**Crystals that contain cobalt, volumes per atom**

For 8 crystals that contain cobalt I computed the volumes per atom using PBEsol+U as implemented in SIESTA 5.4.2. The values are collected below. Unlike the other columns, the mean atomic mass needs no calculation, since the formula fixes it.

| crystal | structure | volume per atom (Å³) | mean atomic mass (u) |
|---|---|---|---|
| Li6CoO4 | P4_2/nmc | 9.11 | 14.96 |
| CoSO4 | Cmcm | 11.01 | 25.83 |
| NaCoF4 | Cmmm | 12.77 | 26.32 |
| NaCoO2 | R-3m | 9.36 | 28.48 |
| CaCo2O4 | spinel | 10.63 | 31.71 |
| CoF2 | P4_2/mnm | 11.63 | 32.31 |
| CaCo2S4 | spinel | 18.26 | 40.88 |
| CaCo2Se4 | spinel | 21.58 | 67.69 |

There is a tendency for the volume per atom to be larger in crystals whose mean atomic mass is higher, but it does not hold for every pair. Compare NaCoO2 with CoSO4: the first has the higher mean atomic mass (28.48 u against 25.83 u) and still the smaller volume per atom (9.36 Å³ against 11.01 Å³). I see the same kind of exception for CaCo2O4 and NaCoF4. With 31.71 u, CaCo2O4 has a higher mean atomic mass than NaCoF4 with 26.32 u, but its volume per atom of 10.63 Å³ is smaller than the 12.77 Å³ of NaCoF4. The largest volume per atom here belongs to CaCo2Se4, at 21.58 Å³. At the other end is Li6CoO4, with 9.11 Å³. The 3 crystals that contain calcium have a mean volume per atom of 16.82 Å³, the others one of 10.78 Å³.